The minimum direct gap and mean nearest-neighbour distance of films that contain germanium

The following table summarises the minimum direct gap and mean nearest-neighbour distance obtained so far for 8 films that contain germanium. Every value comes from a calculation with PBE+D3, run in CP2K.

| crystal | crystal structure | film | minimum direct gap (eV) | mean nearest-neighbour distance (Å) |
|---|---|---|---|---|
| Si2Ge3C(100) | Imm2 | 3.6 Å | 0.25 | 2.121 |
| Ge2SnPb(11-20) | P3m1 | 8.9 Å | 0.58 | 2.716 |
| GeSnO4(010) | Cmmm | 13.3 Å | 0.67 | 1.958 |
| Si2GeSnC2(11-20) | P3m1 | 3.5 Å | 0.80 | 1.930 |
| Ge3N4(0001) | P6_3/m | 6.2 Å | 1.00 | 1.800 |
| GeO2(001) | P4_12_12 | 7.2 Å | 2.09 | 1.728 |
| SiGeO4(010) | Pc | 5.1 Å | 4.08 | 1.661 |
| BaGeF6(11-20) | R-3m | 7.5 Å | 5.58 | 1.958 |

As the minimum direct gap becomes larger, the mean nearest-neighbour distance generally becomes smaller, though a few crystals may depart from this pattern. This tendency does not hold everywhere. BaGeF6(11-20) has a larger minimum direct gap than Ge3N4(0001) (5.58 eV against 1.00 eV), yet its mean nearest-neighbour distance of 1.958 Å is larger than the 1.800 Å of Ge3N4(0001).